A table of band gap and effective electron mass for sheets that contain sulfur

The table below lists the band gap and effective electron mass of 9 sheets that contain sulfur, all calculated with PBE+D3(BJ) in VASP.

```
crystal,form,band gap (eV),electron mass (mₑ)
ZrSeS,5 layers,0.428,0.439
HfPt3Se5S3,single layer,0.501,0.522
PtS2,3 layers,0.588,0.372
Hf2Sn2Se5S3,single layer,0.853,0.588
Zr2HfSnS8,single layer,0.901,0.363
W4S3O5,2 layers,0.909,0.387
Hf3SeS5,3 layers,0.944,0.418
In4TeSe2S,single layer,1.450,0.195
SiS2,single layer,1.710,0.278
```

The band gap ranges from 0.428 eV for ZrSeS up to 1.710 eV for SiS2. Most of the time, the crystals whose effective electron mass is larger are the ones whose band gap is smaller. Hf2Sn2Se5S3 and ZrSeS depart from this pattern. The effective electron mass is larger for Hf2Sn2Se5S3 (0.588 mₑ) than for ZrSeS (0.439 mₑ), yet the band gap of Hf2Sn2Se5S3, at 0.853 eV, is larger than the 0.428 eV found for ZrSeS.